Lattice parameter b, lattice parameter a, band gap and formation energy of crystals of space group P1

The lattice parameter b, lattice parameter a, band gap and formation energy shown here for 9 crystals of space group P1 were obtained by calculation, with PBE+D3(BJ) as the method and CP2K as the program. Whether all of these crystals can be made is not something such calculations reveal. Some of them exist only on paper.

```
crystal,b (Å),a (Å),band gap (eV),formation energy (eV/atom)
CdAg2GeSe4,7.2786,7.257,0.0,-0.230
In5AsP3N,7.0374,7.037,0.0,-0.091
K4ZnCd3O6,6.5783,6.334,0.8,-1.254
K4Zn3CdO6,6.3783,6.044,1.2,-1.372
GeSnSe3S,5.6742,5.630,1.2,-0.270
Zn4SiGeSn2N8,5.6287,5.335,1.3,-0.285
Si2GeSnO8,5.1202,5.083,3.2,-2.006
MgZn3Si4N8,5.2519,5.039,3.4,-1.011
SiO2,7.0923,4.915,5.7,-2.694
```

The band gap and the formation energy tend to run against each other. Where the band gap is larger, the formation energy is mostly lower. The tendency does not always hold. For Zn4SiGeSn2N8 the band gap is 1.3 eV, for K4ZnCd3O6 it is 0.8 eV. The formation energy of Zn4SiGeSn2N8 is −0.285 eV/atom, which is higher than the −1.254 eV/atom of K4ZnCd3O6. Of all the crystals listed, In5AsP3N has the highest formation energy (−0.091 eV/atom) and SiO2 the lowest (−2.694 eV/atom).